The table lists the band gap and effective electron mass of 7 crystals that contain sulfur. All values were calculated with rVV10 in VASP 6.6.1. The input structures had been relaxed with r2SCAN first.

| crystal | band gap (eV) | electron mass (mₑ) |
|---|---|---|
| Mg2ZnCdS4 (Cm) | 1.9 | 0.19 |
| Zn2SeS (P3m1) | 1.2 | 0.12 |
| Ga2InAg3S6 (C2/m) | 0.8 | 0.16 |
| Lu2SO2 (Ima2) | 2.1 | 0.43 |
| Zn3CdSe2S2 (R3m) | 1.0 | 0.10 |
| LuScAl2S6 (P2_1/c) | 0.9 | 1.36 |
| CdPbSeS (P3m1) | 0.5 | 0.27 |

Of all entries, Lu2SO2 shows the largest band gap, 2.1 eV. At the other end is CdPbSeS, with 0.5 eV. In this set, the effective electron mass does not follow the band gap. The 3 crystals that contain selenium have a mean band gap of 0.9 eV. The rest average 1.4 eV.